This table gives calculated values of ionisation energy and minimum direct gap for 9 films that contain indium. The calculations were done with HSE06 in the unnamed plane-wave code. Before these calculations, the crystal structures were relaxed with a different method, PBE.

```
crystal            crystal structure    film  ionisation energy (eV)  minimum direct gap (eV)
InN(10-10)                  wurtzite  12.4 Å                   5.623                      0.8
Al3GaInAs5(11-20)                R3m   6.2 Å                   5.614                      1.0
In4SbAs3(11-20)                 P3m1  11.1 Å                   5.155                      1.1
Y3In2N5(11-20)                  R-3m   6.9 Å                   4.081                      1.4
In2AsP(11-20)                    R3m  10.7 Å                   5.396                      1.4
InCuO2(11-20)                   R-3m   6.7 Å                   5.402                      1.4
In4CdAs4S(11-20)                 R3m   8.7 Å                   5.444                      1.5
AlInCu2O4(11-20)               P-3m1   4.7 Å                   5.203                      1.5
In2WO6(001)                 P4_2/mnm  14.5 Å                   5.603                      2.7
```

Of the crystals in the table, In2WO6(001) has the largest minimum direct gap, at 2.7 eV, and InN(10-10) has the smallest, at 0.8 eV. If you compare the ionisation energy with the minimum direct gap, you will not find any clear pattern here.